**Calculated values for crystals of space group Immm that contain silicon: maximum zone-centre phonon frequency without LO shift and shear modulus**

Collected below are the maximum zone-centre phonon frequency without LO shift and shear modulus of 8 crystals of space group Immm that contain silicon, obtained from MACE-MPA-0 calculations carried out with MACE. Strictly speaking, the mean atomic mass is not an outcome of the calculations but a consequence of the composition given by the formula.

```
crystal     max. phonon at Γ, no LO shift (cm⁻¹)  shear modulus (GPa)  mean atomic mass (u)
Ti2NiSi6                                     332                 66.7                    36
Co3Ni2Si10                                   363                 66.2                    38
Co2PdSi6                                     361                 39.4                    44
V3WSi8                                       378                132.0                    47
Zr2AlSi2                                     394                 85.2                    53
Co2PtSi6                                     371                 42.7                    53
WMo3Si8                                      394                181.6                    58
Nb2CoSi2                                     404                130.0                    60
```

Where the maximum zone-centre phonon frequency without LO shift is higher, the shear modulus is usually higher too. A comparison of Co2PtSi6 with Ti2NiSi6 runs the other way. With 371 cm⁻¹ against 332 cm⁻¹, the maximum zone-centre phonon frequency without LO shift of Co2PtSi6 is higher, while its shear modulus, 42.7 GPa against 66.7 GPa, is lower. The highest shear modulus in the table, 181.6 GPa, belongs to WMo3Si8, whereas Co2PdSi6 has the lowest, 39.4 GPa. The 4 crystals that contain cobalt have a mean shear modulus of 69.6 GPa, compared with 116.4 GPa for the rest.